Mean nearest-neighbour distance and elastic constant C33 of crystals of space group I4/mmm that contain niobium

The table below holds 11 crystals of space group I4/mmm that contain niobium. Its columns give the mean nearest-neighbour distance and elastic constant C33. The values come from calculations with PBEsol in the unnamed plane-wave code.

| crystal | mean nearest-neighbour distance (Å) | C33 (GPa) |
|---|---|---|
| Nb2Si2C3 | 2.0808 | 430.78 |
| Ti2NbN3 | 2.0928 | 682.74 |
| Nb2W2C3 | 2.1264 | 591.89 |
| Nb4CN2 | 2.1380 | 556.10 |
| Ta2Nb3CN4 | 2.1663 | 632.11 |
| NbAl5Ni2 | 2.4918 | 237.58 |
| NbRu2 | 2.6161 | 402.95 |
| NbAl3 | 2.7035 | 284.20 |
| Nb7Mo | 2.8057 | 279.80 |
| TaNb6 | 2.8322 | 266.86 |
| Nb4Sn3 | 2.9078 | 230.63 |

Ti2NbN3 has the highest elastic constant C33 here, 682.74 GPa. Nb4Sn3 has the lowest, 230.63 GPa. Look at the mean nearest-neighbour distance and the elastic constant C33 side by side. Where the mean nearest-neighbour distance is larger, the elastic constant C33 is mostly lower. Compare Ta2Nb3CN4 with Nb2Si2C3. The mean nearest-neighbour distance of Ta2Nb3CN4 is larger, 2.1663 Å against 2.0808 Å. But the elastic constant C33 of Ta2Nb3CN4 is higher, 632.11 GPa against 430.78 GPa. We see the same break with NbAl3 and NbAl5Ni2. For NbAl3, the mean nearest-neighbour distance is 2.7035 Å. For NbAl5Ni2, it is 2.4918 Å. So NbAl3 has the larger mean nearest-neighbour distance of the two. Still, its elastic constant C33 is higher: 284.20 GPa for NbAl3 and 237.58 GPa for NbAl5Ni2.